The table lists the longitudinal speed of sound, volume per atom, transverse speed of sound and shear modulus of 11 crystals of three elements. We calculate all values with PET-OMat-S in UPET 0.3.1.

| crystal | longitudinal speed of sound (km/s) | volume per atom (Å³) | transverse speed of sound (km/s) | shear modulus (GPa) |
|---|---|---|---|---|
| Hf4NbC5 (I4/mmm) | 6.378 | 12.28 | 3.87 | 176 |
| Zr3VB4 (Pm) | 7.755 | 12.49 | 4.81 | 141 |
| MnFeCo2 (Pmmm) | 5.349 | 10.55 | 3.50 | 110 |
| FeSeS (P2/m) | 6.553 | 15.20 | 4.08 | 101 |
| Al2Ni5Pd (I4/mmm) | 5.923 | 11.91 | 3.06 | 74 |
| Sr2Pd3Pt (R-3m) | 3.799 | 20.70 | 1.94 | 35 |
| Hg2SeS (I-42d) | 2.971 | 28.85 | 1.45 | 16 |
| LaPr3Mg8 (P-4m2) | 3.820 | 27.69 | 1.96 | 15 |
| Tl2GeTe (I-42d) | 2.612 | 36.93 | 1.42 | 14 |
| NiAgSn8 (C222) | 2.875 | 25.11 | 1.29 | 12 |
| KNa2N9 (C2/m) | 4.363 | 16.97 | 2.21 | 8 |

Most crystals follow one pattern here: the higher the transverse speed of sound, the higher the longitudinal speed of sound. Compared with Al2Ni5Pd, MnFeCo2 goes against the trend. It has a higher transverse speed of sound, 3.50 km/s instead of 3.06 km/s, and still its longitudinal speed of sound of 5.349 km/s is lower than the 5.923 km/s of Al2Ni5Pd. Of all the crystals here, Zr3VB4 shows the highest transverse speed of sound, at 4.81 km/s, while NiAgSn8 shows the lowest transverse speed of sound, at 1.29 km/s.